Overview of fluorine vacancies with calculated outward shift of the neighbours and maximum shift of a host atom

We calculate the outward shift of the neighbours and maximum shift of a host atom of 9 fluorine vacancies with MACE-MPA-0, using MACE 0.3.16, and collect the values in the table below.

| crystal | crystal structure | defect | mean outward shift of neighbours (Å) | max. shift of a host atom (Å) |
|---|---|---|---|---|
| ScF3 | ReO3 type | F vacancy, cell of 31 atoms | 0.0 | 0.07 |
| CaF2 | fluorite | F vacancy, cell of 23 atoms | 0.0 | 0.08 |
| AlF3 | ReO3 type | F vacancy, cell of 31 atoms | 0.1 | 0.08 |
| ZrHfN2F2 | P-4m2 | F vacancy, cell of 23 atoms | 0.0 | 0.13 |
| CaCrF4 | I4/mcm | F vacancy, cell of 23 atoms | 0.0 | 0.17 |
| MgF2 | P4_2/mnm | F vacancy, −2.4% biaxial strain in the (001) plane, cell of 23 atoms | 0.2 | 0.19 |
| InF3 | R-3c | F vacancy, cell of 31 atoms | 0.1 | 0.24 |
| AlPbS2F | P4/mmm | F vacancy, cell of 29 atoms | 0.2 | 0.25 |
| WO2F2 | – | F vacancy, sheet, cell of 19 atoms | 0.3 | 0.28 |

Where the outward shift of the neighbours is larger, the maximum shift of a host atom is mostly larger too. The tendency does not hold between the F vacancy in AlF3 and the F vacancy in CaCrF4: the outward shift of the neighbours is 0.1 Å for the F vacancy in AlF3 and 0.0 Å for the F vacancy in CaCrF4, but the maximum shift of a host atom is 0.08 Å for the F vacancy in AlF3 and 0.17 Å for the F vacancy in CaCrF4, so the F vacancy in AlF3 has the smaller maximum shift of a host atom. The F vacancy in ScF3 marks the lower end of the maximum shift of a host atom values with 0.07 Å, and the F vacancy in WO2F2 the upper end with 0.28 Å.